### Values of maximum shift of a host atom and maximum gap near the Fermi level for hydrogen interstitials

The table lists the maximum shift of a host atom and maximum gap near the Fermi level of 18 hydrogen interstitials, calculated with PBE in VASP 6.6.1.

```
crystal    crystal structure                            defect  max. shift of a host atom (Å)  max. gap near the Fermi level (eV)
Al2O3                   R-3c  H interstitial, cell of 41 atoms                            0.1                               2.435
HfTiO4                 I-4m2  H interstitial, cell of 31 atoms                            0.1                               1.230
OsP2                    Pnnm  H interstitial, cell of 25 atoms                            0.1                               0.754
K2TaNbO6              P4/mmm  H interstitial, cell of 31 atoms                            0.1                               1.891
RbLuO2                  R-3m  H interstitial, cell of 29 atoms                            0.2                               2.894
SiGeO4                  Cmmm  H interstitial, cell of 25 atoms                            0.2                               2.710
Hf3GeO8                P-43m  H interstitial, cell of 25 atoms                            0.2                               4.128
YTaO4                   P2/c  H interstitial, cell of 25 atoms                            0.2                               3.549
CaGa2P2             P6_3/mmc  H interstitial, cell of 31 atoms                            0.3                               0.226
MgPb2Se2S              P-3m1  H interstitial, cell of 25 atoms                            0.3                               0.452
GeSn3O8                 Cmmm  H interstitial, cell of 25 atoms                            0.3                               0.739
MgO              zinc blende  H interstitial, cell of 33 atoms                            0.3                               3.278
GaF3                    R-3c  H interstitial, cell of 33 atoms                            0.4                               4.244
In2O3                   Ia-3  H interstitial, cell of 41 atoms                            0.4                               0.822
CdZnS2                   R3m  H interstitial, cell of 29 atoms                            0.5                               1.213
NiF2                P4_2/mnm  H interstitial, cell of 25 atoms                            0.6                               1.139
Al3Sb2As               P-4m2  H interstitial, cell of 25 atoms                            0.7                               0.651
Si2CO6                    C2  H interstitial, cell of 37 atoms                            1.0                               2.960
```

The data show no systematic dependence of maximum shift of a host atom on maximum gap near the Fermi level.